Below are the volume per atom and density of 12 crystals of space group P-3m1 that contain oxygen. The values come from PET-OMAD-S calculations done in UPET, not from measurement. No calculation was needed for the mean atomic mass, which is given by the formula.

| crystal | volume per atom (Å³) | density (g/cm³) | mean atomic mass (u) |
|---|---|---|---|
| Al2GaInO6 | 10.27 | 5.410 | 33.5 |
| Zr2NbO6 | 10.57 | 6.481 | 41.3 |
| Sc2O3 | 10.82 | 4.232 | 27.6 |
| ScGaCu2O4 | 11.74 | 5.405 | 38.2 |
| Ag2W3O9 | 12.38 | 8.730 | 65.1 |
| Sr3ZrTi2O9 | 12.50 | 5.260 | 39.6 |
| LuYO3 | 12.83 | 8.073 | 62.4 |
| Nb3SnPb2O9 | 13.18 | 8.030 | 63.7 |
| Y2O3 | 13.23 | 5.667 | 45.2 |
| Ba3CaRu2O9 | 13.55 | 6.520 | 53.2 |
| Ba3Nb2ZnO9 | 13.57 | 6.584 | 53.8 |
| La2SO2 | 19.61 | 5.790 | 68.4 |

Of all entries, La2SO2 has the largest volume per atom (19.61 Å³), while Al2GaInO6 has the smallest (10.27 Å³). In most cases, the crystal with the higher mean atomic mass also has the larger volume per atom. Compare Ag2W3O9 and Y2O3: Ag2W3O9 has a higher mean atomic mass, 65.1 u against 45.2 u, and still its volume per atom of 12.38 Å³ is smaller than the 13.23 Å³ of Y2O3. Comparing Zr2NbO6 with ScGaCu2O4 gives another case of this kind. The mean atomic mass is higher for Zr2NbO6, 41.3 u against 38.2 u for ScGaCu2O4, but the volume per atom of Zr2NbO6, at 10.57 Å³, is smaller than the 11.74 Å³ found for ScGaCu2O4.